**Computed volume per atom and estimated Vickers hardness for crystals of space group Pmm2**

Using PET-OMat-S in UPET 0.3.1, we calculated the volume per atom and estimated Vickers hardness of 9 crystals of space group Pmm2, and the results are listed below.

| crystal | volume per atom (Å³) | estimated Vickers hardness (GPa) |
|---|---|---|
| AlGaPN | 15.49 | 9.94 |
| Si5Ge6Sn | 23.07 | 7.09 |
| Al8SbAs7 | 24.33 | 5.71 |
| Al2In2As3P | 25.57 | 4.91 |
| Al2In2SbAsP2 | 26.33 | 4.70 |
| AlGaIn2As4 | 26.53 | 4.54 |
| Al6Sb5P | 28.42 | 4.54 |
| Ga3InSbAs3 | 26.68 | 4.51 |
| In4SbAs2P | 30.40 | 3.73 |

In most cases, the crystals with a higher estimated Vickers hardness show a smaller volume per atom. Counterexample: Al6Sb5P, estimated Vickers hardness 4.54 GPa, volume per atom 28.42 Å³, against Ga3InSbAs3, estimated Vickers hardness 4.51 GPa, volume per atom 26.68 Å³. The estimated Vickers hardness is higher for Al6Sb5P, the volume per atom larger. At the top end of the volume per atom range sits In4SbAs2P with 30.40 Å³, and at the bottom end sits AlGaPN with 15.49 Å³.